Calculated gap between filled and empty levels, outward shift of the neighbours, maximum shift of a host atom and maximum atomic spin moment for point defects in crystals that contain zirconium

For 7 point defects in crystals that contain zirconium, the gap between filled and empty levels, outward shift of the neighbours, maximum shift of a host atom and maximum atomic spin moment were calculated with PBEsol using the unnamed plane-wave code, and the table gives the results.

```
crystal     crystal structure                                      defect  gap between filled and empty levels (eV)  mean outward shift of neighbours (Å)  max. shift of a host atom (Å)  max. spin moment of an atom (μB)
Cs4ZrHfI12               R-3m  I vacancy (next to 1 Zr), cell of 35 atoms                                      0.00                                 0.383                            0.4                              0.39
Ba2ZrTiO6               Fm-3m   O vacancy (site 2 of 3), cell of 29 atoms                                      0.00                                 0.058                            0.1                              0.01
Ce2ZrS6                 P-3m1                Zr vacancy, cell of 35 atoms                                      0.00                                 0.191                            0.7                              0.33
ZrHfTiGeO8                I-4                Ge vacancy, cell of 59 atoms                                      0.36                                 0.204                            0.3                              0.61
ZrHfSi2O8                C2/m                Si vacancy, cell of 35 atoms                                      0.75                                 0.555                            0.9                              1.35
Zr2SN2               P6_3/mmc                Zr vacancy, cell of 39 atoms                                      0.00                                 0.136                            0.1                              0.37
ZrPI                        –   Zr-on-I antisite, sheet, cell of 36 atoms                                      0.12                                 0.282                            0.9                              0.27
```

Crystals with a larger maximum shift of a host atom mostly have a larger outward shift of the neighbours as well. The Zr vacancy in Ce2ZrS6 and the I vacancy in Cs4ZrHfI12 run against this tendency: the Zr vacancy in Ce2ZrS6 has the larger maximum shift of a host atom (0.7 Å against 0.4 Å), yet its outward shift of the neighbours is smaller, 0.191 Å against 0.383 Å.